# The outward shift of the neighbours and maximum shift of a host atom of point defects in crystals that contain phosphorus

This table covers 12 point defects in crystals that contain phosphorus. The outward shift of the neighbours and maximum shift of a host atom shown for each were computed with PBEsol, and the runs were done in VASP 6.6.1.

\begin{tabular}{lrrrr}
\hline
crystal & crystal structure & defect & mean outward shift of neighbours (Å) & max. shift of a host atom (Å) \\
\hline
Al3In2P5 & R3m & P vacancy (site 4 of 5), cell of 29 atoms & -0.30 & 0.415 \\
BPO4 & I-4 & O vacancy, cell of 29 atoms & -0.26 & 0.532 \\
Al4Ga2As5P & Cm & Al vacancy (site 4 of 4), cell of 35 atoms & -0.19 & 0.211 \\
Al5GaP6 & P31m & Al vacancy (site 1 of 2), cell of 35 atoms & -0.10 & 0.113 \\
AlGa2AsP2 & Cm & P-on-As antisite, cell of 36 atoms & -0.06 & 0.071 \\
SrSnP & P4/nmm & Sr vacancy, cell of 23 atoms & 0.00 & 0.043 \\
GaAlP2 & Pmn2\_1 & P-on-Ga antisite, +1.5\% biaxial strain in the (001) plane, cell of 32 atoms & 0.04 & 0.065 \\
GaIn2P3 & P3m1 & In-on-Ga antisite, cell of 24 atoms & 0.12 & 0.147 \\
Al4GaAsP4 & Cm & Al-on-P antisite (site 2 of 4), cell of 30 atoms & 0.16 & 0.194 \\
In4AsP3 & Amm2 & In-on-P antisite (site 2 of 2), cell of 32 atoms & 0.17 & 0.241 \\
GaBAsP & P3m1 & As-on-B antisite, cell of 36 atoms & 0.36 & 0.434 \\
Al4PN3 & P3m1 & P-on-Al antisite (site 4 of 4), cell of 32 atoms & 0.62 & 0.624 \\
\hline
\end{tabular}

The maximum shift of a host atom and the outward shift of the neighbours do not show any clear connection across these crystals. The outward shift of the neighbours spans from -0.30 Å for the P vacancy in Al3In2P5 to 0.62 Å for the P-on-Al antisite in Al4PN3.